The following table gives calculated values of mean nearest-neighbour distance, energy above the bulk and layer spacing for 12 sheets that contain chlorine. The calculations were carried out in UPET at the PET-OMat-S+D3(BJ) level.

```
crystal        form  mean nearest-neighbour distance (Å)  energy above the bulk (J/m²)  layer spacing (Å)
Ti2BrN2Cl  3 layers                               2.2267                          0.36              9.196
ZrNCl      2 layers                               2.3354                          0.29              9.186
HfNCl      2 layers                               2.2787                          0.26              8.017
Zn2NCl     2 layers                               2.0552                          0.36              6.472
Sn2AsPCl2  3 layers                               2.4306                          0.32              6.378
Cd3Br4Cl2  2 layers                               2.7243                          0.20              6.244
ScCl3      4 layers                               2.4926                          0.19              5.891
Cd2HgCl6   2 layers                               2.6621                          0.20              5.883
CdCl2      3 layers                               2.6568                          0.20              5.882
CaMg2Cl6   2 layers                               2.5288                          0.21              5.847
CaMgCl4    2 layers                               2.5558                          0.20              5.834
CaCdCl4    2 layers                               2.6777                          0.20              5.826
```

As a rule, though not without exceptions, the crystals with a higher energy above the bulk are those with a smaller mean nearest-neighbour distance. An exception to the trend appears when Cd3Br4Cl2 is compared with ScCl3. The energy above the bulk of Cd3Br4Cl2, 0.20 J/m², is higher than that of ScCl3, 0.19 J/m², and still its mean nearest-neighbour distance is larger, 2.7243 Å against 2.4926 Å. In the results for Sn2AsPCl2 and HfNCl, the expected ordering is broken once more, as the mean nearest-neighbour distance of Sn2AsPCl2, 2.4306 Å, is larger than the 2.2787 Å of HfNCl, even though Sn2AsPCl2 has the higher energy above the bulk, with 0.32 J/m² compared with 0.26 J/m². At the upper end of the mean nearest-neighbour distance values stands Cd3Br4Cl2 with 2.7243 Å, and at the lower end stands Zn2NCl with 2.0552 Å.